The table below lists the volume per atom, formation energy and density of 6 crystals that contain tungsten, calculated with PBEsol in Quantum ESPRESSO. Unlike the other columns, the mean atomic mass is derived from the formula rather than from the calculations.

```
crystal           volume per atom (Å³)  formation energy (eV/atom)  mean atomic mass (u)  density (g/cm³)
TaWMo3As5 (P3m1)                  16.1                      -0.256                102.72             10.6
WMo (Ama2)                        15.7                       0.087                139.90             14.8
Hf2WC3 (I4/mmm)                   11.4                      -0.627                 96.14             13.9
HfWO5 (C2)                        12.1                      -2.739                 63.19              8.7
NbWCN (P-6m2)                     12.1                      -0.430                 75.69             10.4
WSeO6 (P4mm)                      13.0                      -1.141                 44.85              5.7
```

There is a general tendency for the mean atomic mass to be higher when the formation energy is higher. Compared with Hf2WC3, NbWCN has a higher formation energy (-0.430 eV/atom versus -0.627 eV/atom) but a lower mean atomic mass (75.69 u versus 96.14 u), contrary to the general pattern. Among these crystals, WMo shows the highest formation energy (0.087 eV/atom), while HfWO5 shows the lowest (-2.739 eV/atom).